For a first look at crystals that contain niobium, the table shows the minimum direct gaps of 18 of them, as calculated with revPBE in GPAW. A different method, PBEsol, was used earlier to relax the crystal structures. Unlike the other columns, the mean atomic mass is not calculated from the crystal structure but from the formula alone.

| crystal | structure | minimum direct gap (eV) | mean atomic mass (u) |
|---|---|---|---|
| Ba2NbBiO6 | Pmm2 | 2.35 | 67.3 |
| NbSn2BiO6 | Pmm2 | 1.89 | 63.5 |
| NbZn2BiN4 | Pm | 1.12 | 61.1 |
| TaNbAg2O6 | R3 | 1.76 | 58.6 |
| TaNbO5 | I4mm | 1.37 | 50.6 |
| KCaNbPbO6 | F-43m | 1.95 | 47.5 |
| Nb4Ag2O11 | C2/m | 1.56 | 44.9 |
| KCaHfNbO6 | F-43m | 2.57 | 44.7 |
| CaLiNbPbO6 | F-43m | 2.23 | 44.3 |
| Li2NbBiO6 | R3 | 0.15 | 41.2 |
| KCaNbSnO6 | F-43m | 3.54 | 38.7 |
| NbAsO4 | Pna2_1 | 2.76 | 38.6 |
| Li2TaNbO6 | C2 | 3.90 | 38.4 |
| Li2TaNbO6 | R3 | 3.58 | 38.4 |
| KNbO3 | Amm2 | 2.82 | 36.0 |
| KCaZrNbO6 | F-43m | 2.45 | 35.9 |
| CaLiNbSnO6 | F-43m | 3.56 | 35.5 |
| Li2Nb4O11 | C2/m | 2.54 | 33.0 |

The minimum direct gap runs from 0.15 eV for Li2NbBiO6 up to 3.90 eV for Li2TaNbO6 (C2). There is a tendency here: a higher mean atomic mass usually goes along with a smaller minimum direct gap.

Here is one case that does not fit: the mean atomic mass is 67.3 u for Ba2NbBiO6 and 41.2 u for Li2NbBiO6, while the minimum direct gap is 2.35 eV for Ba2NbBiO6 and 0.15 eV for Li2NbBiO6, so Ba2NbBiO6 has the larger minimum direct gap of the two. Here is one more case that breaks the pattern. The mean atomic mass is higher for KCaNbSnO6 (38.7 u) than for KCaZrNbO6 (35.9 u), yet the minimum direct gap of KCaNbSnO6, 3.54 eV, is larger than the 2.45 eV found for KCaZrNbO6. If you take only the 4 crystals that contain bismuth, their minimum direct gap averages 1.38 eV, compared with 2.61 eV for the rest.